**Films with (11-20) faces: minimum direct gap, electron affinity and ionisation energy**

The table lists the minimum direct gap, electron affinity and ionisation energy of 7 films with (11-20) faces. All values were calculated with HISS+SOC in the unnamed code. The geometries come from an earlier relaxation with HSE06.

| crystal | crystal structure | film | minimum direct gap (eV) | electron affinity (eV) | ionisation energy (eV) |
|---|---|---|---|---|---|
| GaCdSbSe(11-20) | R3m | 15.1 Å | 1.623 | 3.78 | 5.4 |
| ScInSe2(11-20) | R3m | 5.7 Å | 1.925 | 3.45 | 5.3 |
| Zn4CdTeSe4(11-20) | R3m | 8.2 Å | 2.652 | 3.49 | 6.1 |
| CdSnO3(11-20) | R3c | 8.3 Å | 3.082 | 4.99 | 8.1 |
| Hf2CN4(11-20) | P-3m1 | 7.0 Å | 3.654 | 2.44 | 6.1 |
| InBiO3(11-20) | R3c | 11.7 Å | 3.984 | 3.28 | 7.3 |
| BaNiF6(11-20) | R-3m | 11.0 Å | 4.726 | 6.72 | 11.4 |

Crystals with a larger minimum direct gap mostly have a higher ionisation energy as well. ScInSe2(11-20) and GaCdSbSe(11-20) go against this trend. ScInSe2(11-20) has the larger minimum direct gap of the two, 1.925 eV against 1.623 eV. Yet its ionisation energy is lower: 5.3 eV against 5.4 eV.